This table gives density, minimum optical phonon frequency and maximum zone-centre phonon frequency without LO shift for 11 crystals of space group I4mm that contain sulfur. Calculations done in UPET at the PET-OMAD-S level.

```
crystal,density (g/cm³),min. optical phonon at Γ (cm⁻¹),"max. phonon at Γ, no LO shift (cm⁻¹)"
ZnSnPb3S5,6.71,-141,320.11
WSiS5,3.07,-137,500.30
MgSnPb3S5,6.39,-92,322.73
HgSnPb3S5,7.51,-59,259.74
TaVS5,3.02,-44,511.76
HgSnPbS3,7.38,-41,255.89
SnPb4Te2S3,7.61,-31,202.80
VMoS5,2.49,-29,527.24
Mg4PbSe2S3,4.34,22,341.82
Ba3Zr2Te3S4,4.97,22,418.29
WSnS5,3.73,36,524.33
```

Density and maximum zone-centre phonon frequency without LO shift tend to move in opposite directions here. There are exceptions. Not all pairs follow. For HgSnPb3S5, density is 7.51 g/cm³ and maximum zone-centre phonon frequency without LO shift is 259.74 cm⁻¹. For HgSnPbS3, density is 7.38 g/cm³ and maximum zone-centre phonon frequency without LO shift is 255.89 cm⁻¹. So the higher density comes with the higher maximum zone-centre phonon frequency without LO shift here. Negative values in the phonon table are imaginary frequencies. The structure is not stable in this form.